Here are distance to the site's neighbours and change in volume per atom for 6 point defects in crystals that contain hafnium. Every value was calculated with MACE-MPA-0, using MACE 0.3.16.

```
crystal  crystal structure                      defect  mean distance to neighbours (Å)  change in volume (%)
Hf3N4                I-43d  Pt-doped, cell of 28 atoms                           2.3946                 4.636
HfTiO4                P2/c                    16.7% Bi                           2.2481                 3.909
ZrHf5N6               C2/m                     16.7% O                           2.3744                 1.248
HfMoAs4                 Cm  Sb-doped, cell of 36 atoms                           2.9346                 0.947
Hf2Pd               I4/mmm                    5.56% Zr                           3.1557                 0.147
HfFe2          cubic Laves  Cu-doped, cell of 24 atoms                           2.4987                −0.045
```

For HfTiO4 with 16.7% Bi the distance to the site's neighbours is 2.2481 Å, the smallest in the set, whereas Hf2Pd with 5.56% Zr reaches 3.1557 Å, the largest. Crystals with a larger distance to the site's neighbours mostly have a smaller change in volume per atom, though not in every case. An exception shows up with Pt-doped Hf3N4, whose distance to the site's neighbours of 2.3946 Å is larger than that of HfTiO4 with 16.7% Bi (2.2481 Å). Its change in volume per atom, 4.636 %, is nonetheless larger than the 3.909 % of HfTiO4 with 16.7% Bi. Similar distance to the site's neighbours doesn't guarantee similar change in volume per atom. For Pt-doped Hf3N4 and ZrHf5N6 with 16.7% O, the distance to the site's neighbours is 2.3946 Å and 2.3744 Å, while the change in volume per atom is 4.636 % and 1.248 %.